# Results for crystals of space group C222: density, mean nearest-neighbour distance and lattice parameter b

Listed below are 11 crystals of space group C222 together with their density, mean nearest-neighbour distance and lattice parameter b. Each value is the result of a CHGNet 0.3.0 calculation performed in the chgnet package.

\begin{tabular}{lrrr}
\hline
crystal & density (g/cm³) & mean nearest-neighbour distance (Å) & b (Å) \\
\hline
Hf2GeO6 & 4.423 & 1.8369 & 10.06 \\
Ti2GeO6 & 2.532 & 1.7836 & 9.72 \\
Si2GeO6 & 2.784 & 1.6380 & 9.13 \\
Ti3VO8 & 3.822 & 1.9412 & 9.71 \\
ZrHfTi2Si4Ge4 & 6.421 & 2.6468 & 9.08 \\
Y2TaNbO8 & 5.258 & 2.0342 & 11.31 \\
ZrHfTi2O8 & 5.202 & 1.9998 & 10.27 \\
W2MoSi6 & 8.568 & 2.5606 & 8.02 \\
TiSi2O6 & 2.298 & 1.6507 & 9.49 \\
ZrHfMo2O8 & 5.779 & 2.0488 & 10.64 \\
Ti3VSi8 & 4.216 & 2.5293 & 8.62 \\
\hline
\end{tabular}

At the two ends of the range in mean nearest-neighbour distance are Si2GeO6, with 1.6380 Å, and ZrHfTi2Si4Ge4, with 2.6468 Å. A higher density mostly goes together with a larger mean nearest-neighbour distance in this table. Not every pair follows the trend, however. Y2TaNbO8 has a higher density than Ti3VSi8, with 5.258 g/cm³ compared with 4.216 g/cm³, but its mean nearest-neighbour distance of 2.0342 Å is smaller than the 2.5293 Å of Ti3VSi8. It should be borne in mind that these calculations do not show whether every crystal listed can be made. Some are known only as hypothetical structures.